Computed volume per atom and density across crystals that contain tin

The table lists the volume per atom and density of 14 crystals that contain tin, calculated with revPBE+D3(BJ) in VASP. Unlike the other columns, the mean atomic mass was not calculated but taken from the formula.

| crystal | structure | volume per atom (Å³) | mean atomic mass (u) | density (g/cm³) |
|---|---|---|---|---|
| CsSnI3 | cubic perovskite | 47.5 | 126 | 4.426 |
| SnS2 | CdI2 type | 21.6 | 61 | 4.681 |
| Sr3SnO | Pm-3m | 26.8 | 80 | 4.934 |
| AlSn | WC type | 23.9 | 73 | 5.065 |
| SnSe2 | P3m1 | 25.6 | 92 | 5.987 |
| SnSe2 | CdI2 type | 24.8 | 92 | 6.180 |
| SnSe | rock salt | 26.2 | 99 | 6.255 |
| SnSe | Pnma | 25.6 | 99 | 6.404 |
| SnO2 | R-3m | 12.8 | 50 | 6.532 |
| SnO | P4/nmm | 17.1 | 67 | 6.544 |
| SnO2 | P4_2/mnm | 12.4 | 50 | 6.727 |
| SnO2 | rutile | 12.4 | 50 | 6.727 |
| SnO2 | fluorite | 11.2 | 50 | 7.482 |
| Nb3Sn | Pm-3n | 17.8 | 99 | 9.269 |

A larger volume per atom generally goes with a higher mean atomic mass, although not in every case. The tendency does not hold for Sr3SnO and Nb3Sn. Although Sr3SnO has a larger volume per atom, 26.8 Å³ compared with 17.8 Å³, its mean atomic mass of 80 u is lower than the 99 u of Nb3Sn.